Calculations with PBE in Quantum ESPRESSO gave the volume per atom and density shown below for 11 crystals of space group Immm. The column for mean atomic mass follows directly from each formula and involves no calculation of the crystal.

```
crystal   mean atomic mass (u)  volume per atom (Å³)  density (g/cm³)
VPt2                       147                 14.70           16.614
Hf3CN2                      96                 12.03           13.244
Zr3HfC3N                    63                 12.70            8.206
Zr3CN2                      52                 12.45            6.972
AlIn5As6                    88                 24.46            5.943
Ti2CrN3                     32                  9.33            5.631
MoB4                        28                  8.51            5.429
Ti2SiGe                     49                 15.45            5.279
Ti3CN2                      31                  9.76            5.205
Ge3Se2S                     68                 21.82            5.173
Sc3FeC4                     30                 11.13            4.454
```

The mean atomic mass and the volume per atom tend to rise together. Where the mean atomic mass is higher, the volume per atom is mostly larger. Compare Hf3CN2 and Ti2SiGe. The mean atomic mass is 96 u for Hf3CN2 and 49 u for Ti2SiGe, and the volume per atom is 12.03 Å³ for Hf3CN2 and 15.45 Å³ for Ti2SiGe. The crystal with the higher mean atomic mass thus has the smaller volume per atom, against the tendency. Mean volume per atom: 11.25 Å³ for the 5 crystals that contain nitrogen, 16.01 Å³ for the rest. AlIn5As6 has the largest volume per atom in the table, 24.46 Å³, and MoB4 the smallest, 8.51 Å³. For Ti3CN2 9.76 Å³, Zr3CN2 12.45 Å³, Hf3CN2 12.03 Å³, where one element moves down its group, the volume per atom rises at some steps and falls at others.

Expect slightly high volumes and slightly low densities from PBE, compared with measurement.